For this table we took 14 crystals that contain cadmium and ran PBE calculations in VASP to get their mean nearest-neighbour distance and density. The mean atomic mass column came from the formulas, not from the calculations.

```
crystal             mean atomic mass (u)  mean nearest-neighbour distance (Å)  density (g/cm³)
MnCd3O4 (Pm-3m)                    57.02                                2.359            7.213
ZnCdPb3Se5 (Cm)                   119.42                                2.776            7.248
Zn3CdO4 (Pm)                       46.57                                2.021            5.742
Sr2Cd5Co5 (P-6m2)                  86.00                                2.660            6.972
Cd2SnS3 (I4/mmm)                   73.28                                2.734            5.490
BaSrCd2 (Heusler)                 112.44                                3.613            5.143
Mg4CdTeS4 (R3m)                    46.55                                2.507            3.012
CdHg4Se4S (Imm2)                  126.27                                2.659            7.032
MgCdHg2Te3S (Pmm2)                119.09                                2.717            5.996
CdSb (wurtzite)                   117.09                                2.792            5.870
CdRh2GePb2 (Fmm2)                 134.21                                2.773           10.756
Cd4Au (Ccce)                      129.32                                2.846            9.056
MgZnCdO3 (Cmc2_1)                  41.68                                2.031            5.079
Y2CdP2Br2 (R3m)                    73.14                                2.686            4.047
```

Of all the crystals, CdRh2GePb2 had the highest density, 10.756 g/cm³, and Mg4CdTeS4 had the lowest density, 3.012 g/cm³. Crystals whose mean atomic mass was higher usually had a density that was higher as well, with some exceptions. Take BaSrCd2 and MnCd3O4. BaSrCd2 had a higher mean atomic mass (112.44 u vs. 57.02 u) but a lower density (5.143 g/cm³ vs. 7.213 g/cm³), which went against the trend. The atoms of BaSrCd2 were heavier than those of MnCd3O4, yet BaSrCd2 came out less dense. That was because each atom occupied more volume, 36.31 Å³ compared with 13.13 Å³. We saw the same thing again with CdSb and Sr2Cd5Co5. Of the two, CdSb had the higher mean atomic mass (117.09 u versus 86.00 u), and still it had the lower density, 5.870 g/cm³ versus 6.972 g/cm³. Although CdSb had the heavier atoms, it was the less dense of the two. Its volume per atom was 33.12 Å³, while that of Sr2Cd5Co5 was 20.48 Å³, and that accounted for the difference. When we split the table, the 3 crystals that contain magnesium averaged a density of 4.696 g/cm³ and the rest one of 6.779 g/cm³.